Below are 12 crystals of space group Immm that contain nitrogen. Their density of states near the Fermi level, lattice parameter b and lattice parameter a were calculated using PBEsol as implemented in VASP.

| crystal | DOS within 0.2 eV of the Fermi level (states/eV per atom) | b (Å) | a (Å) |
|---|---|---|---|
| Nb2VN3 | 0.603 | 4.307 | 3.031 |
| HfNb4N5 | 0.346 | 4.361 | 3.097 |
| HfV4N5 | 0.666 | 4.171 | 2.960 |
| Zr3V2N5 | 0.563 | 4.423 | 3.108 |
| Ti4WN5 | 0.438 | 4.214 | 2.977 |
| Nb3V2CN4 | 0.495 | 4.276 | 3.013 |
| Zr3CN2 | 0.286 | 4.590 | 3.251 |
| TiNb4N5 | 0.363 | 4.321 | 3.056 |
| ZrNb4N5 | 0.359 | 4.382 | 3.113 |
| Zr2Hf2TiN5 | 0.330 | 4.474 | 3.161 |
| Zr4MoN5 | 0.435 | 4.516 | 3.178 |
| Zr2TiN3 | 0.389 | 4.464 | 3.148 |

Crystals with a higher density of states near the Fermi level tend to have a smaller lattice parameter a. One exception is Zr4MoN5, whose density of states near the Fermi level of 0.435 states/eV per atom is higher than the 0.346 states/eV per atom of HfNb4N5, whilst its lattice parameter a, 3.178 Å, is larger than 3.097 Å. HfV4N5 has the highest density of states near the Fermi level in the table (0.666 states/eV per atom), and Zr3CN2 the lowest density of states near the Fermi level (0.286 states/eV per atom). Of the crystals listed, 4 contain vanadium. Their mean density of states near the Fermi level is 0.582 states/eV per atom, compared with 0.368 states/eV per atom for the rest.